We calculate the volumes per atom of 9 crystals of space group P6_3/mmc with PBEsol, running VASP 6.6.1, and collect the results in this table. The calculations do not produce the mean atomic mass. We compute it from the formula.

\begin{tabular}{lrr}
\hline
crystal & volume per atom (Å³) & mean atomic mass (u) \\
\hline
PtSb & 24.28 & 158.4 \\
La3Au & 28.21 & 153.4 \\
Cs3AuTe & 60.57 & 144.7 \\
CsMgI3 & 39.76 & 107.6 \\
Ru3Mo & 13.72 & 99.8 \\
CuTe & 24.27 & 95.6 \\
V2Cu3Sb4 & 17.94 & 86.6 \\
Be2Os & 9.51 & 69.4 \\
AlMo4C3 & 11.88 & 55.9 \\
\hline
\end{tabular}

As a rule, though not without exceptions, the volume per atom is larger where the mean atomic mass is higher. PtSb breaks the pattern relative to Cs3AuTe. Its mean atomic mass is higher (158.4 u against 144.7 u), while its volume per atom is smaller (24.28 Å³ against 60.57 Å³). Cs3AuTe has the largest volume per atom in the table, at 60.57 Å³, and Be2Os has the smallest, at 9.51 Å³.